This entry gives the calculated defect formation energy, maximum shift of a host atom and gap between filled and empty levels for 10 point defects in crystals that contain germanium, obtained with PBEsol in VASP 6.6.1.

| crystal | crystal structure | defect | defect formation energy (eV) | max. shift of a host atom (Å) | gap between filled and empty levels (eV) |
|---|---|---|---|---|---|
| Ru4Si3Ge | R3 | Ge-on-Si antisite, cell of 32 atoms | 0.8 | 0.053 | 0.2 |
| Si4GeC5 | P3m1 | Ge-on-Si antisite (site 4 of 4), cell of 40 atoms | 1.3 | 0.069 | 1.6 |
| SiGe3O8 | C2/m | Si-on-Ge antisite (site 2 of 2), cell of 36 atoms | -2.9 | 0.086 | 2.3 |
| Si3Ge2SnN8 | C2 | Si-on-Ge antisite, cell of 28 atoms | -2.3 | 0.103 | 2.4 |
| Si8GeSn3 | Cm | Ge-on-Sn antisite (site 2 of 3), cell of 36 atoms | -0.3 | 0.153 | 0.0 |
| Si5GeN8 | Pm | Ar interstitial, cell of 29 atoms | 2.8 | 0.250 | 3.9 |
| GeO2 | P4_2/mnm | H interstitial, cell of 25 atoms | 1.6 | 0.260 | 0.0 |
| Si7Ge | R3m | Si vacancy (site 3 of 7), cell of 31 atoms | 2.5 | 0.307 | 0.0 |
| Si5Ge | I-4m2 | Si vacancy (site 3 of 3), cell of 29 atoms | 3.2 | 0.429 | 0.0 |
| Si5Ge2 | Imm2 | Si interstitial, cell of 29 atoms | 3.2 | 1.524 | 0.0 |

The Si interstitial in Si5Ge2 shows the largest maximum shift of a host atom in the table, at 1.524 Å, while the Ge-on-Si antisite in Ru4Si3Ge shows the smallest maximum shift of a host atom, at 0.053 Å. In most pairs of crystals, the one with the higher defect formation energy also has the larger maximum shift of a host atom. The Ge-on-Si antisite in Ru4Si3Ge runs against this trend. Its defect formation energy is higher than that of the Si-on-Ge antisite in SiGe3O8 (0.8 eV against -2.9 eV), yet its maximum shift of a host atom is smaller (0.053 Å against 0.086 Å).

The defects are neutral, and their energies refer to atoms exchanged with the pure elements.